The following table reports the formation energy, density and volume per atom of 9 crystals of space group P3m1 that contain iodine. All values were computed at the PET-OMAD-S level with UPET 0.3.1.

<table>
<tr><th>crystal</th><th>formation energy (eV/atom)</th><th>density (g/cm³)</th><th>volume per atom (Å³)</th></tr>
<tr><td>TlAu3IN</td><td>0.42</td><td>9.8</td><td>26.375</td></tr>
<tr><td>RbAu3IN</td><td>0.13</td><td>7.8</td><td>28.918</td></tr>
<tr><td>KAu3IN</td><td>0.14</td><td>7.8</td><td>27.441</td></tr>
<tr><td>AgAuI2</td><td>-0.14</td><td>7.0</td><td>33.027</td></tr>
<tr><td>AgHgI2</td><td>-0.15</td><td>6.1</td><td>38.392</td></tr>
<tr><td>CuAgI2</td><td>-0.26</td><td>5.9</td><td>29.722</td></tr>
<tr><td>Zn2PI</td><td>-0.31</td><td>4.8</td><td>25.041</td></tr>
<tr><td>Mg2AsI</td><td>-0.63</td><td>3.3</td><td>31.164</td></tr>
<tr><td>Sr2IBr2Cl</td><td>-2.02</td><td>3.0</td><td>45.383</td></tr>
</table>

- There is a tendency for the density to increase along with the formation energy: crystals with a higher formation energy mostly have a higher density.
- Separating the 4 crystals that contain gold from the others gives mean values of the density of 8.1 g/cm³ and 4.6 g/cm³, respectively.
- Among the crystals considered, TlAu3IN has the highest density (9.8 g/cm³) and Sr2IBr2Cl the lowest (3.0 g/cm³).